The table below lists the band gap and lattice thermal conductivity at 300 K of 9 crystals that contain indium, all calculated with r2SCAN in the unnamed code.

\begin{tabular}{lrrr}
\hline
crystal & structure & band gap (eV) & lattice thermal conductivity at 300 K (W/(m K)) \\
\hline
Ga5In3Sb8 & I-4m2 & 0.0 & 14 \\
GaIn2As3 & I-4m2 & 0.2 & 17 \\
Al3Ga2InSb6 & P3m1 & 0.3 & 19 \\
AlGa3InAs5 & R3m & 0.5 & 21 \\
Ga3In2N5 & R3m & 0.5 & 54 \\
AlIn2SbP2 & P3m1 & 0.6 & 34 \\
Al2GaIn2N5 & R3m & 1.1 & 62 \\
KInTe2 & I4/mcm & 1.4 & 1 \\
In2S3 & I4\_1md & 2.3 & 2 \\
\hline
\end{tabular}

Of the crystals in the table, Al2GaIn2N5 has the highest lattice thermal conductivity at 300 K, 62 W/(m K), and KInTe2 has the lowest, 1 W/(m K). Knowing the lattice thermal conductivity at 300 K of a crystal here tells us little about its band gap. Averaged over the 6 crystals that contain gallium, the lattice thermal conductivity at 300 K is 31 W/(m K). For the remaining crystals the average is 12 W/(m K).